For this exercise I calculated the band gaps of 9 crystals of space group Pmc2_1 with LDA, running GPAW 26.7.0, and collected the results in the table below. All calculations start from structures relaxed with another method, PBEsol. The formula alone fixes the mean atomic mass, so this column does not depend on the calculations. As is usual for LDA, the calculated band gaps tend to be smaller than the measured ones.

| crystal | mean atomic mass (u) | band gap (eV) |
|---|---|---|
| Hg2TeSe | 151.9 | 0.00 |
| LaLuB8 | 40.0 | 0.00 |
| Pt2SiGe | 122.7 | 0.00 |
| GaNi2Bi | 99.0 | 0.00 |
| TiWO5 | 44.5 | 0.67 |
| AlInP2 | 50.9 | 1.36 |
| InAlN2 | 42.5 | 1.38 |
| Al2AsP | 40.0 | 1.55 |
| MgZnO2 | 30.4 | 2.06 |

Among the 3 crystals that contain aluminium, the band gap averages 1.43 eV. The remaining crystals average 0.46 eV. On the whole, band gap falls as mean atomic mass rises in this table, though not in every case. There are exceptions, such as AlInP2 and LaLuB8: AlInP2 has the higher mean atomic mass (50.9 u against 40.0 u), yet its band gap is larger (1.36 eV against 0.00 eV).